Data on crystals of three elements: Fermi velocity and density of states near the Fermi level

For 10 crystals of three elements, the Fermi velocity and density of states near the Fermi level given here were obtained from PW91 calculations carried out with FLEUR MaX-R8.1. The crystal structures used here had been relaxed beforehand with PBE. The mean atomic mass needs no calculation of the crystal and is obtained from the formula alone.

| crystal | structure | mean atomic mass (u) | mean Fermi velocity (×10⁵ m/s) | DOS within 0.2 eV of the Fermi level (states/eV per atom) |
|---|---|---|---|---|
| NiPtGe | I-4m2 | 109 | 8.20 | 0.33 |
| Ni2SiGe | Pmm2 | 55 | 5.29 | 0.47 |
| AuPtSn2 | P-3m1 | 157 | 7.22 | 0.47 |
| TiWN2 | R-3m | 65 | 5.80 | 0.55 |
| TaWGe | P3m1 | 146 | 4.55 | 0.57 |
| Ni2PI | Cm | 69 | 3.62 | 0.66 |
| AgIrW2 | Pmm2 | 167 | 3.92 | 0.68 |
| CoNiW2 | Pmmm | 121 | 3.76 | 0.73 |
| NbAlCo2 | P4/mmm | 59 | 3.80 | 0.74 |
| Ti2AlGa | Pmmm | 48 | 3.27 | 0.83 |

The density of states near the Fermi level and the Fermi velocity tend to move in opposite directions: where the density of states near the Fermi level is higher, the Fermi velocity is mostly lower. NbAlCo2 and Ni2PI go against this: NbAlCo2 has the higher density of states near the Fermi level of the two (0.74 states/eV per atom against 0.66 states/eV per atom), yet its Fermi velocity is higher (3.80 ×10⁵ m/s against 3.62 ×10⁵ m/s). Averaged over the 3 entries that contain germanium, the density of states near the Fermi level is 0.46 states/eV per atom, compared with 0.67 states/eV per atom for the rest. The density of states near the Fermi level is highest for Ti2AlGa, at 0.83 states/eV per atom, and lowest for NiPtGe, at 0.33 states/eV per atom.